What follows is a table of transverse speed of sound, volume per atom, longitudinal speed of sound and bulk modulus for 11 crystals that contain sulfur, computed with MACE-MPA-0 in MACE.

| crystal | structure | transverse speed of sound (km/s) | volume per atom (Å³) | longitudinal speed of sound (km/s) | bulk modulus (GPa) |
|---|---|---|---|---|---|
| Zn5TeSeS3 | R3m | 2.295 | 22.657 | 4.4 | 56.96 |
| CdCu2SiSeS3 | Cm | 2.328 | 20.510 | 4.7 | 65.04 |
| KYSO | P2/m | 3.298 | 22.470 | 5.5 | 50.85 |
| InMo4S8 | F-43m | 2.941 | 18.965 | 5.5 | 95.22 |
| Cd2SeSO8 | Amm2 | 2.264 | 14.604 | 4.3 | 51.01 |
| Mn4Te2SeS | R3m | 1.863 | 28.661 | 3.6 | 36.56 |
| Mg6Te2SeS3 | Pmm2 | 2.428 | 27.486 | 4.9 | 46.84 |
| Mn2Hg2SeS3 | R3m | 1.442 | 25.562 | 3.2 | 43.15 |
| CaTiSO2 | P4/mmm | 4.597 | 14.831 | 8.1 | 124.80 |
| Mg2AlAgS4 | I-42m | 2.524 | 22.401 | 5.4 | 58.35 |
| MgPbS2 | R-3m | 2.406 | 22.352 | 4.3 | 59.62 |

Mn4Te2SeS has the largest volume per atom here (28.661 Å³), and Cd2SeSO8 the smallest (14.604 Å³). In general, a larger volume per atom goes with a lower bulk modulus in this table.

Against the tendency, CdCu2SiSeS3 and Cd2SeSO8 stand the other way round in bulk modulus: CdCu2SiSeS3 has the larger volume per atom (20.510 Å³ vs. 14.604 Å³), but a bulk modulus of 65.04 GPa, which is higher than 51.01 GPa. Averaged over the 3 crystals that contain oxygen, the volume per atom is 17.302 Å³, compared with 23.574 Å³ for the rest. Similar volume per atom doesn't guarantee similar bulk modulus. For Cd2SeSO8 and CaTiSO2, the volume per atom is 14.604 Å³ and 14.831 Å³, while the bulk modulus is 51.01 GPa and 124.80 GPa.